Crystals that contain tin: effective electron masses

The table lists effective electron masses for 10 crystals that contain tin, calculated with LAK in VASP 6.6.1. Structural relaxation preceded these calculations and was done with PBEsol. The mean atomic mass column follows directly from each formula and was not calculated.

\begin{tabular}{lrr}
\hline
crystal & mean atomic mass (u) & electron mass (mₑ) \\
\hline
Si3SnO8 (C2) & 27.6 & 0.65 \\
Ti4GeSnO12 (C2) & 31.9 & 1.39 \\
SnCO4 (Cc) & 32.5 & 0.52 \\
SiGe2SnO8 (P2) & 35.0 & 0.27 \\
CaMoSnO6 (P312) & 39.0 & 0.93 \\
SiSn3O8 (R-3) & 42.7 & 0.22 \\
Si7Ge2Sn (R3m) & 46.1 & 0.29 \\
ZnSn2O5 (Cmcm) & 47.8 & 0.25 \\
CdSnO3 (R3c) & 55.8 & 0.20 \\
Sn3N4 (P6\_3/m) & 58.9 & 0.14 \\
\hline
\end{tabular}

In most cases, the mean atomic mass decreases as the effective electron mass increases. The trend does not hold for CaMoSnO6 and SnCO4. With 0.93 mₑ against 0.52 mₑ, the effective electron mass of CaMoSnO6 is larger, while its mean atomic mass, 39.0 u against 32.5 u, is higher. Ti4GeSnO12 has the largest effective electron mass in the table, 1.39 mₑ. The smallest effective electron mass, 0.14 mₑ, belongs to Sn3N4.